**Densities computed for crystals that contain lanthanum**

The table lists densities for 18 crystals that contain lanthanum, calculated with r2SCAN in VASP 6.6.1. Mean atomic masses follow from the formulas, not from the calculations.

| crystal | structure | mean atomic mass (u) | density (g/cm³) |
|---|---|---|---|
| NaLaScNbO6 | C2/m | 39.6 | 5.1 |
| LaBrCl2 | Pm | 72.4 | 4.2 |
| SrLaNb2O6 | I-42m | 50.8 | 6.4 |
| CsLaPb2O6 | P4/mmm | 78.2 | 8.3 |
| LaCN | C2/m | 55.0 | 5.3 |
| La2InAu2Ge | P3m1 | 143.2 | 9.4 |
| LiLaCdAs2 | Pmmm | 81.6 | 6.2 |
| LaGa2Pt3 | P6/mmm | 143.9 | 13.1 |
| La2YCd3 | P-3m1 | 117.3 | 6.7 |
| LaPd2AsP | I4mm | 91.5 | 8.2 |
| LaYCu2Sb4 | P4mm | 105.2 | 7.3 |
| La2ScAlO6 | P4/mmm | 44.6 | 6.2 |
| LaScAl4 | Pmma | 48.6 | 4.0 |
| LaScO3 | C2/m | 46.4 | 4.7 |
| BaLaCuBO5 | P4bm | 47.8 | 6.1 |
| LaRhSn3 | I4mm | 119.6 | 7.9 |
| LaAuSe2 | Pnnm | 123.5 | 7.1 |
| NaLaHf2O6 | Imm2 | 61.5 | 7.8 |

The density ranges from 4.0 g/cm³ for LaScAl4 to 13.1 g/cm³ for LaGa2Pt3. In most cases a crystal with a higher density also has a higher mean atomic mass. Compared with LaBrCl2, La2ScAlO6 has the higher density (6.2 g/cm³ against 4.2 g/cm³), yet its mean atomic mass of 44.6 u is lower than the 72.4 u of LaBrCl2. LaBrCl2 has heavier atoms yet is less dense than La2ScAlO6, because they take up more room: 28.338 Å³ per atom against 12.026 Å³. For LaRhSn3 the density is 7.9 g/cm³ and the mean atomic mass 119.6 u, for NaLaHf2O6 they are 7.8 g/cm³ and 61.5 u. Similar density, clearly different mean atomic mass. The mean density is 5.0 g/cm³ among the 4 crystals that contain scandium and 7.4 g/cm³ among the others.